Computed densities of states near the Fermi level for crystals of two elements

Calculations with GAM in VASP supply the densities of states near the Fermi level of 11 crystals of two elements, which the following table sets side by side. The structures come from an earlier relaxation with r2SCAN. The mean atomic mass does not come from the calculations. It follows directly from the chemical formula.

| crystal | structure | mean atomic mass (u) | DOS within 0.2 eV of the Fermi level (states/eV per atom) |
|---|---|---|---|
| CuAg | P2_1/m | 85.71 | 0.3 |
| Ag8Au | I4/mmm | 117.77 | 0.3 |
| V3Cu2 | I4/mmm | 55.98 | 0.7 |
| FeSn | P6/mmm | 87.28 | 0.6 |
| Nb7Ru | I4/mmm | 93.93 | 0.9 |
| Hf3Si2 | P4/mbm | 118.33 | 0.7 |
| PtSi | Pnma | 111.58 | 0.2 |
| Nb8Ru | I4/mmm | 93.81 | 1.1 |
| MoAs2 | C2/m | 81.93 | 0.4 |
| V8Pt | I4/mmm | 66.96 | 1.1 |
| RuB2 | Pmmn | 40.90 | 0.2 |

Similar mean atomic masses do not guarantee similar densities of states near the Fermi level. Ag8Au has 117.77 u and 0.3 states/eV per atom, while Hf3Si2 has 118.33 u and 0.7 states/eV per atom. In these crystals, the density of states near the Fermi level does not follow the mean atomic mass in any clear way.